# Calculated values of band gaps, crystals of space group C2

Values of band gaps were calculated for 14 crystals of space group C2 using PBE0 in VASP and are tabulated here. Before the present calculations, each structure was relaxed with r2SCAN. The mean atomic mass is not a calculated result but follows directly from the formula.

| crystal | mean atomic mass (u) | band gap (eV) |
|---|---|---|
| Mg3Zn3Ga4N8 | 36.67 | 3.050 |
| GaIn3Cd2S8 | 63.96 | 2.717 |
| Mg3Zn3Al4N8 | 27.17 | 3.957 |
| CdHg5Te2Se2S2 | 132.72 | 0.588 |
| Ga3InCd2S8 | 57.52 | 2.862 |
| CdCu2SnSe2S2 | 72.53 | 1.586 |
| ScAlSi2O7 | 21.83 | 7.334 |
| Mg3Zn3In4N8 | 46.69 | 1.704 |
| ZnCu2SnSeS3 | 60.79 | 1.937 |
| Zn2Sn2Sb3P | 95.55 | 1.276 |
| Sc3Al2InN6 | 32.31 | 3.261 |
| AlGa2In3Sb4P2 | 88.32 | 1.278 |
| Cd2HgTeSeS | 110.67 | 1.521 |
| Ti2GeO6 | 29.37 | 6.211 |

As a rule, the mean atomic mass falls as the band gap rises, although individual crystals deviate. GaIn3Cd2S8 is an exception to this: its band gap is larger than that of Mg3Zn3In4N8 (2.717 eV against 1.704 eV), yet its mean atomic mass is higher (63.96 u against 46.69 u). Replacing one element by the next heavier one in its group lowers the band gap at every step: Mg3Zn3Al4N8 3.957 eV, Mg3Zn3Ga4N8 3.050 eV, Mg3Zn3In4N8 1.704 eV.

Some of these crystals exist only on paper. Calculations of this kind do not tell whether all of them can be made.